A look at band gaps across crystals that contain mercury

Below you'll find the band gaps of 17 crystals that contain mercury. Everything was calculated in VASP at the PBEsol0 level. Before any of this, the crystal structures were relaxed using PBE. Just to be clear, the mean atomic mass comes from the formula, not from the calculations.

```
crystal       structure  mean atomic mass (u)  band gap (eV)
Zn2CdHgS4         P-42m                  71.5           2.48
Cd4HgS5           I-4m2                  81.1           2.04
Cd2HgS3            P3m1                  86.9           1.88
ZnCdHg2S4            Cm                  88.4           1.87
ZnCdHg2S4         P-42m                  88.4           1.86
MgHgSe2            P3m1                  95.7           1.59
MgHgO2             P3m1                  64.2           1.49
ZnCd2HgSe2S2        R3m                  89.1           1.46
CdHg3S4           P-43m                 105.3           1.27
ZnHgSeS             R3m                  94.3           1.18
CdHgSeS            P3m1                 106.0           1.17
CdHgSeS             R3m                 106.0           1.14
HgCdTe2           P-4m2                 142.1           1.10
HgCdTe2            Ima2                 142.1           1.04
HgCdTe2           F-43m                 142.1           0.99
HgCdTe2             R3m                 142.1           0.99
HgS            wurtzite                 116.3           0.90
```

The largest band gap in the table belongs to Zn2CdHgS4, at 2.48 eV, and the smallest to HgS, at 0.90 eV. Band gap and mean atomic mass mostly pull in opposite directions in this table. Cd2HgS3 and MgHgO2 don't follow the trend. The band gap of Cd2HgS3 is 1.88 eV, that of MgHgO2 1.49 eV, yet Cd2HgS3 has the higher mean atomic mass: 86.9 u against 64.2 u. The 4 crystals that contain tellurium have a mean band gap of 1.03 eV, the rest 1.56 eV.